What follows is a table of volume per atom and elastic constant C12 for 10 crystals that contain ruthenium, all of it calculated with PET-MAD-S 1.6 in UPET.

```
crystal      structure  volume per atom (Å³)  C12 (GPa)
RuWN2         P6_3/mmc                  10.0      252.1
AlRu2W         Heusler                  14.2      180.5
TiTa2Nb2Ru5     P4/mmm                  15.6      147.4
GaRu         CsCl type                  13.5      141.3
NbAlRu2         P4/mmm                  14.7      135.9
HfRuWC           P-6m2                  13.8      126.7
MgRuP2             R3m                  20.4      106.5
TiNbRu2        Heusler                  15.4       97.7
Zr2RuB        P6_3/mmc                  16.6       93.5
LaRuC           P4/nmm                  19.3       91.9
```

- If I sort the table by volume per atom, MgRuP2 comes out on top at 20.4 Å³ and RuWN2 at the bottom at 10.0 Å³.
- Crystals with a higher elastic constant C12 mostly turn out to have a smaller volume per atom.
- The rule does not hold for TiTa2Nb2Ru5 compared with HfRuWC. Its elastic constant C12 is higher (147.4 GPa versus 126.7 GPa), but its volume per atom is larger (15.6 Å³ versus 13.8 Å³).
- I found another exception in AlRu2W and GaRu. Although AlRu2W has the higher elastic constant C12 of the two, 180.5 GPa versus 141.3 GPa, its volume per atom is larger: 14.2 Å³ against 13.5 Å³ for GaRu.
- The 3 crystals that contain tungsten have a mean volume per atom of 12.7 Å³, the others one of 16.5 Å³.